**Point defects in crystals that contain arsenic, with calculated maximum shift of a host atom, outward shift of the neighbours and defect formation energy**

Listed here are 13 point defects in crystals that contain arsenic together with their maximum shift of a host atom, outward shift of the neighbours and defect formation energy. The values were computed with PBE in the unnamed plane-wave code.

```
crystal,crystal structure,defect,max. shift of a host atom (Å),mean outward shift of neighbours (Å),defect formation energy (eV)
In5As4N,R3m,"As vacancy (site 4 of 4), cell of 29 atoms",0.417,-0.196,1.906
Ga2In2SbAs3,R3m,"Ga-on-As antisite (next to 3 Ga and 1 In), cell of 32 atoms",0.145,-0.064,1.290
InAs,Imm2,"As vacancy, +2.25% biaxial strain in the (110) plane, cell of 31 atoms",0.547,0.037,2.377
GaAlAs2,P-4m2,"As-on-Ga antisite, cell of 32 atoms",0.129,0.129,1.898
In4SbAsP2,Amm2,"In-on-Sb antisite, cell of 32 atoms",0.278,0.009,1.310
BaAg2As2,I4/mmm,"As vacancy, cell of 24 atoms",0.209,-0.148,0.921
In2SbAs,P-4m2,"Sb-on-As antisite, cell of 32 atoms",0.140,0.127,0.236
Nb2AsP,Imm2,"P vacancy, cell of 35 atoms",0.059,0.022,4.299
AlGa5As6,R3,"As-on-Al antisite, cell of 48 atoms",0.129,0.128,2.127
Ta4As3P,C2,"Ta vacancy (site 1 of 3), cell of 31 atoms",0.152,-0.057,3.178
AlGa2As3,I-4m2,"Ga vacancy, cell of 53 atoms",0.158,-0.154,3.191
Al2Ga3As5,R3m,"As vacancy (site 3 of 5), cell of 39 atoms",0.499,-0.171,2.989
Ta2AsP,Imm2,"Ta vacancy (next to 4 As and 2 P), cell of 35 atoms",0.086,-0.068,3.411
```

Of all entries, the P vacancy in Nb2AsP has the highest defect formation energy (4.299 eV) and the Sb-on-As antisite in In2SbAs the lowest (0.236 eV). The values of the maximum shift of a host atom and of the defect formation energy appear unrelated in this table. Of the crystals listed, 3 contain antimony. Their mean defect formation energy is 0.945 eV, while that of the others is 2.630 eV.